Calculated densities of states near the Fermi level (method LDA, code FLEUR) are tabulated for 11 crystals that contain copper. Structure relaxation was done separately, with r2SCAN, before these calculations. The column for mean atomic mass is derived from the formula alone.

```
crystal                DOS within 0.2 eV of the Fermi level (states/eV per atom)  mean atomic mass (u)
CuBiTeO (P4/nmm)                                                           0.103                   104
InCu3 (P6_3/mmc)                                                           0.309                    76
Cu3Sn (Pmmn)                                                               0.266                    77
TiCu4Pt (F-43m)                                                            0.415                    83
CuAuPd4Sn2 (Pmmm)                                                          0.602                   115
NbCu6Mo (P4/mmm)                                                           0.436                    71
Ti2AlCu (P4/mmm)                                                           1.006                    47
AlCu (P2/m)                                                                0.329                    45
Al4Ni2CuIr (Pmm2)                                                          0.289                    60
Cu5IrWMo (Amm2)                                                            0.641                    99
InCuGe (half-Heusler)                                                      0.276                    84
```

Of all entries, the density of states near the Fermi level is highest for Ti2AlCu, at 1.006 states/eV per atom, and lowest for CuBiTeO, at 0.103 states/eV per atom. The density of states near the Fermi level does not follow the mean atomic mass in any clear way.